Using PBEsol as implemented in PySCF, we obtain the band gaps of 12 crystals that contain calcium, shown in the table. The mean atomic mass follows from the formula alone and is not a result of the calculations.

| crystal | mean atomic mass (u) | band gap (eV) |
|---|---|---|
| CaB3C3 (R3m) | 16 | 0.0 |
| Ca2HN (P-3m1) | 24 | 1.4 |
| Na3CaYS4 (P-43m) | 36 | 2.9 |
| Ca2AsH (P4/mmm) | 39 | 0.0 |
| BaCaZr2O6 (P4/mmm) | 46 | 3.2 |
| Ca3SbN (Pm-3m) | 51 | 0.3 |
| Na3CaYSe4 (P-43m) | 57 | 2.4 |
| CaSn2PbO6 (P4/mmm) | 58 | 1.4 |
| CaGa2 (P6/mmm) | 60 | 0.0 |
| Ca3BiN (Pm-3m) | 69 | 0.2 |
| Na3CaYTe4 (P-43m) | 79 | 2.1 |
| CaLaSn5Pb (Pmm2) | 122 | 0.0 |

Moving one element down its group gives the series Na3CaYS4 2.9 eV, Na3CaYSe4 2.4 eV, Na3CaYTe4 2.1 eV, and the band gap drops at each step. Knowing the band gap of a crystal here says little about its mean atomic mass. Separating the 3 crystals that contain sodium from the rest gives mean values of band gap of 2.5 eV and 0.7 eV, respectively. Compared with measurement, band gaps from PBEsol are usually too small.